### Computed volume per atom, formation energy and density of selected crystals of space group P4/mmm that contain nitrogen

The table lists the volume per atom, formation energy and density of 14 crystals of space group P4/mmm that contain nitrogen, calculated with PBE in VASP 6.6.1. Unlike the other columns, the mean atomic mass is not calculated but taken from the formula.

| crystal | volume per atom (Å³) | mean atomic mass (u) | formation energy (eV/atom) | density (g/cm³) |
|---|---|---|---|---|
| W2SiN | 13.187 | 102 | 0.8634 | 12.900 |
| Mn6Hg2CN | 13.132 | 76 | -0.0037 | 9.570 |
| Ba3CaN2O | 24.861 | 71 | -0.9199 | 4.733 |
| VWN2 | 9.672 | 66 | -0.3832 | 11.279 |
| Cu6PdRhN2 | 11.649 | 62 | 0.2249 | 8.818 |
| Cd2Fe6CN | 11.895 | 59 | 0.0711 | 8.180 |
| Mn6Cd2CN | 13.005 | 58 | -0.0215 | 7.412 |
| Cr6RhRuN2 | 11.043 | 54 | -0.2098 | 8.180 |
| NbMoCN | 10.695 | 54 | -0.3773 | 8.341 |
| Mn6Zn2CN | 11.065 | 49 | -0.1374 | 7.300 |
| HfTi3N4 | 10.242 | 47 | -1.7212 | 7.663 |
| SrRuNO2 | 12.451 | 47 | -1.1963 | 6.260 |
| ZrSiN2 | 11.478 | 37 | -0.5335 | 5.329 |
| ScTiN2 | 10.518 | 30 | -1.8068 | 4.769 |

There is a tendency for the mean atomic mass to be higher in crystals whose formation energy is higher. One exception is Mn6Zn2CN. Its formation energy is higher than that of Ba3CaN2O (-0.1374 eV/atom against -0.9199 eV/atom), but its mean atomic mass, 49 u, is lower than that of Ba3CaN2O, 71 u. The same kind of exception occurs for Mn6Cd2CN and VWN2. Although Mn6Cd2CN has the higher formation energy of the two (-0.0215 eV/atom against -0.3832 eV/atom), its mean atomic mass is lower: 58 u against 66 u. W2SiN has the highest formation energy (0.8634 eV/atom) and ScTiN2 the lowest (-1.8068 eV/atom).